The numbers in this table are calculated, not measured: change in volume per atom, substitution energy and distance to the site's neighbours for 7 hafnium-doped crystals, from PBEsol runs in VASP.

```
crystal    crystal structure                      defect  change in volume (%)  substitution energy (eV)  mean distance to neighbours (Å)
SrTiO3      cubic perovskite  Hf-doped, cell of 35 atoms                  2.28                    −0.791                            2.032
Ba2ZrTaO6              Fm-3m  Hf-doped, cell of 40 atoms                 −0.33                    −0.270                            2.093
ZrSiC2                  P3m1  Hf-doped, cell of 32 atoms                 −0.19                    −0.206                            2.121
ZrTiO4                  P2/c  Hf-doped, cell of 24 atoms                 −0.46                    −0.272                            2.185
Ti2PbC              P6_3/mmc  Hf-doped, cell of 32 atoms                  1.06                     0.016                            2.216
YIr2             cubic Laves  Hf-doped, cell of 24 atoms                 −0.87                     0.531                            3.098
CaPd2Ge2              I4/mmm  Hf-doped, cell of 25 atoms                 −2.50                     1.379                            3.228
```

Roughly speaking, distance to the site's neighbours runs against change in volume per atom: a larger change in volume per atom mostly goes with a smaller distance to the site's neighbours. Compare Hf-doped Ti2PbC with Hf-doped Ba2ZrTaO6: change in volume per atom is 1.06 % and −0.33 %, distance to the site's neighbours is 2.216 Å and 2.093 Å. So Hf-doped Ti2PbC has the larger change in volume per atom but the larger distance to the site's neighbours. Hf-doped SrTiO3 comes out with the largest change in volume per atom, 2.28 %. The smallest change in volume per atom belongs to Hf-doped CaPd2Ge2, at −2.50 %. For the record: neutral defects only, and the energies assume atoms are exchanged with the pure elements.